For 9 crystals that contain mercury, the minimum direct gaps given below were calculated with LDA using Elk. A relaxation with PBE+D3(BJ) preceded these calculations and supplied the crystal structures. The mean atomic mass is given by the composition alone and requires no calculation of the crystal.

```
crystal    structure  minimum direct gap (eV)  mean atomic mass (u)
CdHgCl4        P-4m2                    1.639                  75.8
Hg3TeS2           C2                    0.606                 132.2
SrHgPBr         Pmm2                    0.759                  99.8
HgSe          P3_221                    0.594                 139.8
CdHgBr4        P-4m2                    1.453                 105.4
CdHgI4         P-4m2                    1.240                 136.8
HgIBr          P-4m2                    0.663                 135.8
CdHgI2Br2       Pmm2                    1.187                 121.1
CdHgCl4         C2/m                    2.310                  75.8
```

Of all entries, the largest minimum direct gap belongs to CdHgCl4 (C2/m) (2.310 eV) and the smallest minimum direct gap to HgSe (0.594 eV). Where the mean atomic mass is higher, the minimum direct gap is usually smaller. CdHgI4 has a higher mean atomic mass than Hg3TeS2 (136.8 u against 132.2 u), yet its minimum direct gap is larger, at 1.240 eV against 0.606 eV. Of the entries, 5 contain cadmium. Their minimum direct gap averages 1.566 eV, against 0.655 eV for the others. Replacing one element by the heavier members of its group lowers the minimum direct gap at every step: CdHgCl4 (P-4m2) 1.639 eV, CdHgBr4 1.453 eV, CdHgI4 1.240 eV.